Maximum zone-centre phonon frequency without LO shift and Debye temperature in crystals that contain germanium

Here we collect the maximum zone-centre phonon frequency without LO shift and Debye temperature of 11 crystals that contain germanium. The values come from calculations with rigid-ion Morse, run in LAMMPS 22 Jul 2025. Some of these crystals exist only on paper. Calculations of this kind do not show which of them can be made.

```
crystal                max. phonon at Γ, no LO shift (cm⁻¹)  elastic Debye temperature (K)
Si3GeO8 (Cmmm)                                       1022.1                            925
SiGeO4 (Cmmm)                                        1002.9                            867
ZrGe2O6 (P-31m)                                       912.7                            766
MgGeO3 (R32)                                          847.1                            688
Mg3ZnGe2O8 (R-3m)                                     880.8                            651
GeSn3O8 (Cmmm)                                        890.2                            638
ZrGeO4 (P4/nbm)                                       941.6                            604
ZnGe2O5 (Cmcm)                                        942.3                            601
ZnGe2O5 (P-1)                                         920.3                            526
MgZnGeO4 (I2_12_12_1)                                 877.6                            412
SiGeSn2O8 (P-4m2)                                    1022.9                            331
```

We find no clear link between the maximum zone-centre phonon frequency without LO shift and the Debye temperature here.